### Net spin moments per atom in a set of crystals of three elements

Using VASP at the r2SCAN level, I obtained the net spin moments per atom for 13 crystals of three elements, as tabulated below. For the crystal structures, I relied on a prior relaxation performed with PBEsol. Note on the mass column: these values follow from the formulas and were not computed.

| crystal | structure | mean atomic mass (u) | net moment per atom (μB) |
|---|---|---|---|
| Fe4Co3Ni | Cmmm | 57.4 | 2.3 |
| Al2CoNi | P2/m | 42.9 | 0.3 |
| Fe3NiO | Pm-3m | 48.4 | 1.6 |
| Mn2GaPt | Pmmm | 93.7 | 0.0 |
| Fe6CoGe | P4/mmm | 58.3 | 2.1 |
| Mn3Co3Sn2 | P4mm | 72.4 | 1.6 |
| FeCoNi | I4mm | 57.8 | 1.8 |
| Mn4Te3Se | P-6m2 | 85.2 | 2.1 |
| FeCo2Pd | P2_1/m | 70.0 | 1.7 |
| CrWN2 | R-3m | 66.0 | 0.7 |
| TiGa3O6 | R3 | 35.3 | 0.1 |
| MnFe2Ni5 | Pmmm | 57.5 | 1.6 |
| GdOF | R-3m | 64.1 | 2.3 |

I find no clear relation between the mean atomic mass and the net spin moment per atom in this set. The 6 crystals that contain iron have a mean net spin moment per atom of 1.9 μB, against 1.0 μB for the rest.